The table holds calculated effective electron mass and minimum direct gap of 15 crystals that contain tin. Method: PBE. Program: FLEUR MaX-R8.1. Unlike the other values, the mean atomic mass is fixed by the formula.

```
crystal           structure  mean atomic mass (u)  electron mass (mₑ)  minimum direct gap (eV)
Sr2HfSnO6              I4/m                 56.84               0.376                    3.902
SnPbCl4                R-3m                 77.95               0.504                    3.159
CaSnBi2O6               R-3                 67.27               0.573                    2.756
SnSiO3     cubic perovskite                 38.96               0.303                    2.183
Si2GeSnO8              Cmmm                 31.29               0.282                    2.171
Rb4SnS4               P-43m                 65.42               0.424                    1.921
SiSnC2                 P3m1                 42.70               0.337                    1.866
SrSnO3                 Pnma                 50.87               0.403                    1.836
ZnSnTeSe               P3m1                 97.67               0.328                    1.113
RbSnCl3    cubic perovskite                 62.11               0.192                    0.930
Sr2SnPbO6              I4/m                 59.71               0.266                    0.735
Mg4SnN4               P-43m                 30.22               0.112                    0.678
ZnHgSn2O6                R3                 59.94               0.128                    0.628
RbSnBr3    cubic perovskite                 88.78               0.130                    0.615
HfSnS4                 Imma                 70.91               0.183                    0.322
```

Where the minimum direct gap is larger, the effective electron mass is mostly larger too. SnSiO3 does not follow this. Its minimum direct gap is larger than that of SrSnO3, 2.183 eV against 1.836 eV. Yet its effective electron mass is smaller: 0.303 mₑ against 0.403 mₑ. Mg4SnN4 and HfSnS4 form a further exception. Mg4SnN4 has the larger minimum direct gap (0.678 eV, with 0.322 eV for HfSnS4). Its effective electron mass is nevertheless smaller (0.112 mₑ, with 0.183 mₑ for HfSnS4).